The table lists 13 films that contain bromine with their mean nearest-neighbour distance and surface energy. I calculated all values with PET-OMAD-S in UPET.

| crystal | crystal structure | film | mean nearest-neighbour distance (Å) | surface energy (J/m²) |
|---|---|---|---|---|
| Cu2BrCl(010) | Pmc2_1 | 6.6 Å | 2.2676 | 0.01 |
| Cu2AsBr(11-20) | P3m1 | 5.3 Å | 2.3294 | 0.04 |
| Mg2BrCl3(11-20) | P-6m2 | 4.3 Å | 2.4323 | 0.06 |
| MgInBr3(001) | Pnma | 7.6 Å | 2.7127 | 0.08 |
| Cs2PtBr6(110) | Fm-3m | 3.9 Å | 2.7101 | 0.10 |
| LiCuBr2(100) | Pmn2_1 | 6.0 Å | 2.4023 | 0.11 |
| Rb3I2Br(110) | P4/mmm | 6.0 Å | 3.5435 | 0.13 |
| PbBr2(100) | rutile | 7.0 Å | 2.8437 | 0.13 |
| RbBr(110) | CsCl type | 17.3 Å | 3.4980 | 0.16 |
| LiBr(10-10) | wurtzite | 14.3 Å | 2.4694 | 0.18 |
| CsSrBr3(100) | Pnma | 12.6 Å | 3.0678 | 0.20 |
| KSn2AsBr2(11-20) | P-6m2 | 6.3 Å | 2.9318 | 0.33 |
| Sn2SbBr(11-20) | P-6m2 | 6.4 Å | 2.9165 | 0.41 |

For surface energy, the range runs from 0.01 J/m² for Cu2BrCl(010) up to 0.41 J/m² for Sn2SbBr(11-20). Where the mean nearest-neighbour distance is larger, the surface energy is usually higher too. Compare Rb3I2Br(110) with Sn2SbBr(11-20): Rb3I2Br(110) has the larger mean nearest-neighbour distance (3.5435 Å versus 2.9165 Å), but a surface energy (0.13 J/m²) that is lower than that of Sn2SbBr(11-20) (0.41 J/m²). The 3 crystals that contain copper have a mean surface energy of 0.05 J/m². The others average 0.18 J/m².